**Calculated values of density of states near the Fermi level, maximum atomic spin moment and degree of spin polarisation near the Fermi level for crystals with the cubic Laves structure**

Using FLEUR MaX-R8.1 with LDA, I obtained the density of states near the Fermi level, maximum atomic spin moment and degree of spin polarisation near the Fermi level of 6 crystals with the cubic Laves structure, listed in the table below. All calculations used structures that had previously been relaxed with PBEsol.

<table>
<tr><th>crystal</th><th>DOS within 0.2 eV of the Fermi level (states/eV per atom)</th><th>max. spin moment of an atom (μB)</th><th>degree of spin polarisation (%)</th></tr>
<tr><td>LuFe2</td><td>0.880</td><td>1.45</td><td>13.78</td></tr>
<tr><td>HfFe2</td><td>1.298</td><td>1.42</td><td>8.72</td></tr>
<tr><td>ZrFe2</td><td>1.364</td><td>1.38</td><td>17.01</td></tr>
<tr><td>ThFe2</td><td>1.587</td><td>1.36</td><td>46.07</td></tr>
<tr><td>SrCo2</td><td>1.679</td><td>1.25</td><td>65.92</td></tr>
<tr><td>GdMn2</td><td>1.758</td><td>6.94</td><td>29.55</td></tr>
</table>

I obtain the highest degree of spin polarisation near the Fermi level for SrCo2, with 65.92 %, and the lowest for HfFe2, with 8.72 %. There is a general tendency for the density of states near the Fermi level to be higher when the degree of spin polarisation near the Fermi level is higher. For LuFe2 and HfFe2, the trend is reversed: LuFe2 has the higher degree of spin polarisation near the Fermi level of the two (13.78 % and 8.72 %), but the density of states near the Fermi level of LuFe2 (0.880 states/eV per atom) is lower than that of HfFe2 (1.298 states/eV per atom).